**Calculated outward shift of the neighbours and maximum shift of a host atom for point defects in crystals that contain tellurium**

This table lists the outward shift of the neighbours and maximum shift of a host atom of 18 point defects in crystals that contain tellurium. All values were calculated with PBE+D3(BJ) in VASP 6.6.1.

```
crystal       crystal structure                                                                               defect  mean outward shift of neighbours (Å)  max. shift of a host atom (Å)
Pt2TeSe2S                    Pm                            Pt vacancy (next to 2 S, 3 Se and 1 Te), cell of 23 atoms                                 0.096                           0.34
Pt3TeSe5                     Cm                          Te-on-Pt antisite (next to 5 Se and 1 Te), cell of 27 atoms                                 0.232                           0.28
Nb2Mo2Te3Se5                 Pm                                           Mo vacancy (site 1 of 2), cell of 23 atoms                                -0.038                           0.32
As2Te3                     C2/m                          Te-on-As antisite (next to 1 As and 5 Te), cell of 30 atoms                                 0.127                           0.22
Bi5SbTe8Se                   Cm                                    Te-on-Bi antisite (site 4 of 5), cell of 30 atoms                                -0.011                           0.12
MoTeSe                    P-6m2                                          Mo vacancy (next to 6 Te), cell of 23 atoms                                -0.107                           0.11
Sb4Te3Se3                  P2/m                                           Te vacancy (3-fold site), cell of 29 atoms                                -0.155                           0.43
Hf2TeSe2S                  P3m1                           S-on-Hf antisite (next to 3 Se and 3 Te), cell of 24 atoms                                -0.003                           0.16
PdPtTe2S2                    Pm                                  S vacancy (next to 2 Pd and 1 Pt), cell of 23 atoms                                 0.047                           0.23
MnBi2Te2Se2                R-3m                                                  Mn-on-Te antisite, cell of 28 atoms                                -0.354                           0.36
Hf2TeSe3                   P3m1                                           Se vacancy (site 2 of 3), cell of 23 atoms                                 0.017                           0.04
Sn2TeS3                    P3m1                                            S vacancy (site 2 of 3), cell of 23 atoms                                 0.025                           0.65
BiTe                      P-3m1                                           Bi vacancy (site 2 of 3), cell of 35 atoms                                -0.066                           0.21
BiSb5Te6Se3                  Cm                                    Bi-on-Te antisite (site 3 of 6), cell of 30 atoms                                -0.118                           0.15
Bi3SbTe5S                    Pm                                           Bi vacancy (site 2 of 3), cell of 29 atoms                                -0.062                           0.37
Sb2Te3                     R-3m          Te-on-Sb antisite, −1% biaxial strain in the (0001) plane, cell of 35 atoms                                 0.038                           0.08
TiPtTe2Se2                   Pm                                 Se vacancy (next to 1 Pt and 2 Ti), cell of 23 atoms                                 0.121                           0.22
Te                           C2  Te vacancy (site 1 of 2), −2% biaxial strain in the (11-20) plane, cell of 23 atoms                                -0.103                           0.37
```

- The Te-on-Pt antisite in Pt3TeSe5 has the largest outward shift of the neighbours in the table, at 0.232 Å. The Mn-on-Te antisite in MnBi2Te2Se2 has the smallest outward shift of the neighbours, at -0.354 Å.
- In this table, the maximum shift of a host atom and the outward shift of the neighbours show no clear relation.
- Among the crystals that contain platinum, 4 in all, the mean outward shift of the neighbours is 0.124 Å. Among the others it is -0.058 Å.